### Crystals that contain zinc: volume per atom and density

For 11 crystals that contain zinc, the volume per atom and density below were calculated with PET-OMat-S+D3(BJ) using UPET. Mean atomic mass is derived from composition and is not a calculated result.

| crystal | structure | volume per atom (Å³) | density (g/cm³) | mean atomic mass (u) |
|---|---|---|---|---|
| Zn2PCl | P3m1 | 22.145 | 3.696 | 49.30 |
| MgZnO2 | Pmc2_1 | 12.011 | 4.206 | 30.42 |
| CdZnS2 | Ima2 | 22.202 | 4.523 | 60.48 |
| Zn2CdSeS2 | P3m1 | 22.345 | 4.784 | 64.38 |
| MgZn3O4 | Pm | 12.072 | 4.891 | 35.56 |
| MgZn4O5 | I-4m2 | 12.081 | 5.028 | 36.58 |
| ZnGa2Se4 | I-4 | 23.766 | 5.197 | 74.39 |
| ZnSe | zinc blende | 22.677 | 5.285 | 72.18 |
| Mg2ZnHgTe4 | I-4 | 32.213 | 5.316 | 103.12 |
| Zn2Cd4Se5S | Cm | 26.028 | 5.356 | 83.94 |
| Zn3CdTe4 | P-43m | 29.740 | 5.716 | 102.37 |

The volume per atom is largest for Mg2ZnHgTe4 and smallest for MgZnO2, at 32.213 Å³ and 12.011 Å³. Volume per atom and mean atomic mass put the crystals in identical order. The volume per atom averages 12.055 Å³ among the 3 crystals that contain oxygen and 25.139 Å³ among the others.